The table that follows reports the change in volume per atom, density of states near the Fermi level and distance to the site's neighbours of 11 point defects in crystals that contain hafnium, each calculated with PBEsol in VASP.

| crystal | crystal structure | defect | change in volume (%) | DOS within 0.4 eV of the Fermi level (states/eV per atom) | mean distance to neighbours (Å) |
|---|---|---|---|---|---|
| HfB2 | P6/mmm | C-doped, cell of 24 atoms | -0.955 | 0.135 | 1.77 |
| ZrHfC2 | R-3m | N-doped, cell of 28 atoms | -0.434 | 0.147 | 2.32 |
| ZrHfCN | R3m | 25% O | 0.071 | 0.246 | 2.34 |
| HfTa2C3 | I4/mmm | 11.1% Zr | 0.143 | 0.297 | 2.27 |
| Hf2Ta3C5 | I4/mmm | 4% O | 0.329 | 0.267 | 2.39 |
| Zr5HfN6 | P-6m2 | 5.56% C | 0.422 | 0.259 | 2.28 |
| Hf3AlN | Cmcm | C-doped, cell of 30 atoms | 0.669 | 0.511 | 2.24 |
| HfTi3Si4 | Pm | 6.25% Al | 0.772 | 0.403 | 2.64 |
| HfPtSi2 | Pmn2_1 | As-doped, cell of 32 atoms | 1.349 | 0.355 | 2.77 |
| HfTi5N6 | P2/m | 20% Pb | 12.944 | 0.344 | 2.44 |
| HfTi3N4 | Pmmm | 25% P | 15.617 | 0.465 | 2.38 |

In general, the density of states near the Fermi level is higher where the change in volume per atom is larger, although the trend is not strict. Compare HfTi5N6 with 20% Pb with C-doped Hf3AlN. The change in volume per atom is larger for HfTi5N6 with 20% Pb (12.944 % against 0.669 %), but the density of states near the Fermi level of HfTi5N6 with 20% Pb is lower (0.344 states/eV per atom against 0.511 states/eV per atom).

Another case that runs against the trend involves Zr5HfN6 with 5.56% C and HfTa2C3 with 11.1% Zr. Although the change in volume per atom of Zr5HfN6 with 5.56% C is larger (0.422 % versus 0.143 %), its density of states near the Fermi level (0.259 states/eV per atom) is lower than that of HfTa2C3 with 11.1% Zr (0.297 states/eV per atom). For the 3 crystals that contain zirconium, the mean density of states near the Fermi level comes to 0.217 states/eV per atom, against 0.347 states/eV per atom for all others. Of all the entries, C-doped Hf3AlN reaches the highest density of states near the Fermi level, 0.511 states/eV per atom, whereas C-doped HfB2 shows the lowest, 0.135 states/eV per atom.